For 10 films that contain cobalt we calculated the density of states near the Fermi level and net spin moment per atom with LDA in SIESTA. The values are set out in the following table. Relaxed structures from PBEsol served as the starting point for these calculations.

| crystal | crystal structure | film | DOS within 0.2 eV of the Fermi level (states/eV per atom) | net moment per atom (μB) |
|---|---|---|---|---|
| CoRh(11-20) | WC type | 7.9 Å | 1.8 | 1.18 |
| CoRu(11-20) | R-3m | 9.0 Å | 1.6 | 0.51 |
| CoPt(11-20) | R-3m | 8.0 Å | 1.4 | 1.10 |
| Co3Ir2(0001) | – | 10 Å, Ir at the surface | 1.3 | 0.97 |
| CoRuSiGe(100) | P2_1 | 4.6 Å | 1.1 | 0.02 |
| CoPtO2(11-20) | R-3m | 4.2 Å | 1.0 | 0.30 |
| HfCoNiSi2(100) | I-4m2 | 5.5 Å | 1.0 | 0.01 |
| TiCo2Sn(110) | Heusler | 8.5 Å | 0.9 | 0.02 |
| Al2CoAg(110) | P4/mmm | 4.0 Å | 0.7 | 0.04 |
| Al2CoCu(110) | P4/mmm | 8.1 Å | 0.6 | 0.00 |

For density of states near the Fermi level, the extremes are CoRh(11-20) at 1.8 states/eV per atom and Al2CoCu(110) at 0.6 states/eV per atom, the former being the highest and the latter the lowest in the table. A higher density of states near the Fermi level tends to go with a larger net spin moment per atom, although not in every case. Compare HfCoNiSi2(100) with Al2CoAg(110): density of states near the Fermi level 1.0 states/eV per atom against 0.7 states/eV per atom, net spin moment per atom 0.01 μB against 0.04 μB. Here the higher density of states near the Fermi level comes with a smaller net spin moment per atom, contrary to the tendency.